Table of band gaps for a set of crystals of space group I-4

This table brings together the band gaps of 14 crystals of space group I-4. The numbers come from calculations with WC in GPAW. We took structures that had already been relaxed with PBEsol. Unlike the other columns, the mean atomic mass is taken straight from the formula.

```
crystal     band gap (eV)  mean atomic mass (u)
ZrHfTi2O8           3.184                 41.12
Al2CuAgS4           1.586                 44.20
Sc2CuAgS4           1.276                 48.70
Li3TlH8N4           1.696                 18.08
GaInTe5             0.784                117.51
AlGaCu2S4           1.235                 44.00
LaScAlBiO6          2.313                 51.58
LaYScAlO6           3.520                 39.57
Tl2CuAgS4           0.000                 88.55
LiGeBO4             4.681                 22.05
AlGaCu2Te4          0.651                 91.77
LiPbBO4             1.423                 41.28
Li3AgH8N4           1.761                 12.05
AlGaCu2Se4          0.493                 67.46
```

Among these crystals, LiGeBO4 has the largest band gap, at 4.681 eV, while Tl2CuAgS4 has the smallest band gap, at 0.000 eV. The mean atomic mass and the band gap pull in opposite directions. A higher mean atomic mass usually means a smaller band gap. Compare LaScAlBiO6 with LiPbBO4: the mean atomic mass is higher for LaScAlBiO6 (51.58 u against 41.28 u), while the band gap is larger (2.313 eV against 1.423 eV). Replacing one element by heavier members of its group gives AlGaCu2S4 1.235 eV, AlGaCu2Se4 0.493 eV, AlGaCu2Te4 0.651 eV, with the band gap moving up and down rather than one way.